Calculated effective hole mass, band gap and effective electron mass for crystals that contain silicon

I calculated the effective hole mass, band gap and effective electron mass of 7 crystals that contain silicon with LDA, using GPAW, and the values are collected in the table below. The crystal structures I started from were relaxed with PBE.

| crystal | structure | hole mass (mₑ) | band gap (eV) | electron mass (mₑ) |
|---|---|---|---|---|
| SiGeSn2O8 | Immm | 1.380 | 1.0 | 0.206 |
| SiGe3O8 | Cmmm | 1.319 | 1.8 | 0.261 |
| Si3Pb2C5 | C2 | 0.540 | 1.6 | 0.313 |
| Si4GeC5 | P3m1 | 0.557 | 1.7 | 0.379 |
| Hf2SiGeO8 | Cmmm | 1.717 | 1.4 | 0.388 |
| Si4SnC5 | P3m1 | 0.602 | 1.0 | 0.422 |
| TiSiO4 | Pnc2 | 1.442 | 2.1 | 2.220 |

As far as I can tell, knowing the effective electron mass of a crystal in this set tells you little about its band gap.